## Density, mean nearest-neighbour distance and minimum direct gap of crystals that contain aluminium

The density, mean nearest-neighbour distance and minimum direct gap were calculated for 10 crystals that contain aluminium. The method is PBE0. The program is VASP. The mean atomic mass comes from the formula, not from the calculations.

| crystal | structure | density (g/cm³) | mean nearest-neighbour distance (Å) | minimum direct gap (eV) | mean atomic mass (u) |
|---|---|---|---|---|---|
| NaAlCd2Te4 | I-42m | 4.690 | 2.728 | 2.6 | 98 |
| LiAlCd2Te4 | I-42m | 4.903 | 2.697 | 3.0 | 96 |
| Al4GeSb2Se | I-42m | 3.945 | 2.526 | 2.0 | 63 |
| NaMg2AlSe4 | I-42m | 3.260 | 2.492 | 4.2 | 52 |
| Mg2AlAgSe4 | I-42m | 4.067 | 2.473 | 3.6 | 62 |
| LiMg2AlSe4 | I-42m | 3.343 | 2.460 | 4.5 | 50 |
| Na2AlBSe4 | I-4 | 3.620 | 2.321 | 4.4 | 50 |
| Mg2AlCuS4 | I-42m | 2.690 | 2.320 | 4.2 | 33 |
| AlAg2BSe4 | I-4 | 5.412 | 2.262 | 3.1 | 71 |
| AlAu2BSe4 | I-4 | 7.245 | 2.250 | 2.0 | 93 |

Crystals with a larger minimum direct gap mostly have a lower mean atomic mass. LiAlCd2Te4 is an exception. Its minimum direct gap is larger than that of Al4GeSb2Se (3.0 eV against 2.0 eV). But its mean atomic mass is higher: 96 u against 63 u.